# Data brief on crystals that contain iridium: elastic constant C13, product of resistivity and mean free path and Drude plasma energy

I ran PBEsol calculations in VASP 6.6.1 on 15 crystals that contain iridium, and the table below collects their elastic constant C13, product of resistivity and mean free path and Drude plasma energy.

```
crystal           C13 (GPa)  resistivity × mean free path (×10⁻¹⁶ Ω m²)  Drude plasma energy (eV)
Al2Ir (P4/mmm)         84.6                                      11.685                     6.685
NbIrRu2 (P4/mmm)      244.4                                       5.636                     7.353
Co2NiIr (P4/mmm)      184.6                                       5.301                     5.968
Al3NiAgIr (P4mm)      134.9                                      14.671                     5.381
TiIr2W (P4/mmm)       214.6                                       7.282                     6.549
TiAl2Ir (I-4m2)       142.9                                      13.215                     4.305
IrRu (P-3m1)          218.8                                       5.170                     7.962
CuIr (P-3m1)          146.3                                       6.689                     6.335
CuIr2 (I4/mcm)        234.8                                       8.296                     3.969
NbPtIrRu (P4mm)       201.8                                       9.477                     5.377
BaIr2P2 (I4/mmm)       55.8                                      14.489                     4.326
AlRh2Ir (P4/mmm)      200.6                                       6.920                     5.900
CuAgIrRu (P4mm)       163.8                                       9.922                     5.022
InPt2Ir (P4/mmm)      195.2                                       8.356                     5.781
CaIrSi3 (I4mm)         97.4                                      15.550                     4.400
```

The product of resistivity and mean free path and the elastic constant C13 tend to move in opposite directions in this table. Compare CuIr2 with Co2NiIr: CuIr2 has the larger product of resistivity and mean free path (8.296 ×10⁻¹⁶ Ω m² versus 5.301 ×10⁻¹⁶ Ω m²), but an elastic constant C13 (234.8 GPa) that is higher than that of Co2NiIr (184.6 GPa). The tendency also fails for NbPtIrRu and CuIr. I get 9.477 ×10⁻¹⁶ Ω m² and 6.689 ×10⁻¹⁶ Ω m² for the product of resistivity and mean free path, so NbPtIrRu has the larger product of resistivity and mean free path, but I get 201.8 GPa and 146.3 GPa for the elastic constant C13, so its elastic constant C13 is higher. I note that Al3NiAgIr and BaIr2P2 are close in product of resistivity and mean free path, 14.671 ×10⁻¹⁶ Ω m² versus 14.489 ×10⁻¹⁶ Ω m², yet far apart in elastic constant C13, 134.9 GPa versus 55.8 GPa.